# Crystals of space group P4/mmm and their calculated bulk modulus and c-axis product of resistivity and mean free path

Listed below are the calculated bulk modulus and c-axis product of resistivity and mean free path of 15 crystals of space group P4/mmm. All values come from PBEsol calculations carried out in VASP.

```
crystal  bulk modulus (GPa)  c-axis product of resistivity and mean free path (×10⁻¹⁶ Ω m²)
AlMo3                 225.0                                                             6.5
TiNiSi4               148.9                                                            13.1
AuPd                  190.3                                                            12.0
NiPt2Re               308.0                                                             5.2
In4NiAg                75.3                                                            12.5
NbIr                  284.0                                                             6.1
NbMo2                 248.2                                                             7.5
ZrVB2                 190.8                                                             9.1
LiFePt2               176.8                                                             7.3
NbPtRh2               286.4                                                            11.2
TaAl2Rh               182.9                                                            15.0
HfNbC2                288.1                                                             9.0
FePt                  234.0                                                            10.1
NiPt2Os               310.1                                                             5.4
Y3Zn2Cu                69.6                                                            19.3
```

On the whole, a higher bulk modulus goes together with a smaller c-axis product of resistivity and mean free path in this table. One exception concerns NbPtRh2 and LiFePt2. The bulk modulus is higher for NbPtRh2 (286.4 GPa) than for LiFePt2 (176.8 GPa), while the c-axis product of resistivity and mean free path of NbPtRh2, at 11.2 ×10⁻¹⁶ Ω m², is larger than that of LiFePt2, at 7.3 ×10⁻¹⁶ Ω m². A further exception is HfNbC2. Its bulk modulus of 288.1 GPa is higher than the 225.0 GPa of AlMo3, yet its c-axis product of resistivity and mean free path, 9.0 ×10⁻¹⁶ Ω m², is larger than that of AlMo3 (6.5 ×10⁻¹⁶ Ω m²). The c-axis product of resistivity and mean free path is largest for Y3Zn2Cu, at 19.3 ×10⁻¹⁶ Ω m², and smallest for NiPt2Re, at 5.2 ×10⁻¹⁶ Ω m².